We calculate the mean nearest-neighbour distance, density and formation energy of 20 crystals of four elements with LDA in CP2K, and the following table reports the results. We derive the mean atomic mass from the formula alone, not from the calculations.

| crystal | structure | mean nearest-neighbour distance (Å) | mean atomic mass (u) | density (g/cm³) | formation energy (eV/atom) |
|---|---|---|---|---|---|
| In2NiCu2Ag3 | R3m | 2.589 | 92 | 10.1 | 0.017 |
| ZrMoPI | Pmm2 | 2.630 | 86 | 7.0 | −0.528 |
| AlTlSeS | R3m | 2.646 | 86 | 6.7 | −0.809 |
| InGeSb3Te7 | P3m1 | 2.967 | 120 | 6.7 | −0.145 |
| Ge2Sb4Te7Se | Cm | 2.911 | 115 | 6.6 | −0.102 |
| GaTlAsP | R3m | 2.425 | 95 | 6.5 | −0.064 |
| ScGa2InN4 | P-42m | 1.996 | 44 | 5.8 | −0.890 |
| AlInBSb3 | Cm | 2.421 | 86 | 5.6 | 0.150 |
| GaIn5As3P3 | Cm | 2.495 | 80 | 5.3 | −0.229 |
| Si4GeSn2C5 | Cm | 1.971 | 40 | 5.1 | 0.418 |
| GaIn3SbP3 | Pm | 2.484 | 79 | 5.1 | −0.165 |
| Ga4TeSeS2 | Pm | 2.363 | 69 | 4.6 | −0.492 |
| Al3GaSb2As2 | P3m1 | 2.494 | 68 | 4.5 | −0.273 |
| MgZn3Se2S2 | C2 | 2.351 | 55 | 4.3 | −0.919 |
| Al2Ga4P3N3 | P3m1 | 2.078 | 39 | 4.3 | −0.507 |
| MgNiPI | Pmm2 | 2.331 | 60 | 4.3 | −0.256 |
| V2SiP2S2 | P-6m2 | 2.297 | 37 | 3.9 | −0.448 |
| Al8SiGe2C3 | Cm | 2.126 | 30 | 3.3 | 0.146 |
| SiGeCO6 | P2 | 1.483 | 23 | 3.3 | −1.916 |
| MgZnP2C2 | Pmm2 | 1.889 | 29 | 3.0 | 0.273 |

InGeSb3Te7 shows the largest mean nearest-neighbour distance in the table (2.967 Å), while SiGeCO6 shows the smallest (1.483 Å). On the whole, the mean atomic mass grows with the mean nearest-neighbour distance, although the trend admits exceptions. One exception concerns ZrMoPI and GaTlAsP: ZrMoPI has the larger mean nearest-neighbour distance, 2.630 Å compared with 2.425 Å, but its mean atomic mass, 86 u, is lower than the 95 u of GaTlAsP.